Listed are 6 point defects in crystals that contain niobium with their density of states near the Fermi level and distance to the site's neighbours, each calculated with vdW-DF-C09 in SIESTA 5.4.2.

```
crystal     crystal structure                                            defect  DOS within 0.4 eV of the Fermi level (states/eV per atom)  mean distance to neighbours (Å)
NbMnBr6                 P-31m                                           5.56% S                                                       0.31                            2.324
NbWSe2S2                P-6m2                                          12.5% As                                                       0.44                            2.666
NbWTeSe3                   Pm                                           8.33% P                                                       0.41                            2.447
HfNbSiGeO8              I-4m2                                           12.5% N                                                       0.00                            1.714
NbS2                CdI2 type                                          12.5% Se                                                       0.52                            2.611
TaNbRu2                P4/mmm  12.5% W, −0.8% biaxial strain in the (001) plane                                                       0.85                            2.650
```

On the whole, the density of states near the Fermi level rises with the distance to the site's neighbours, though not in every case. A counterexample is NbWSe2S2 with 12.5% As, whose distance to the site's neighbours of 2.666 Å is larger than the 2.611 Å of NbS2 with 12.5% Se, while its density of states near the Fermi level, 0.44 states/eV per atom, is lower than the 0.52 states/eV per atom found for NbS2 with 12.5% Se. In the table, the largest distance to the site's neighbours belongs to NbWSe2S2 with 12.5% As (2.666 Å) and the smallest distance to the site's neighbours to HfNbSiGeO8 with 12.5% N (1.714 Å). Although the distance to the site's neighbours of NbWSe2S2 with 12.5% As (2.666 Å) is close to that of TaNbRu2 with 12.5% W (2.650 Å), their density of states near the Fermi level differs clearly: 0.44 states/eV per atom against 0.85 states/eV per atom.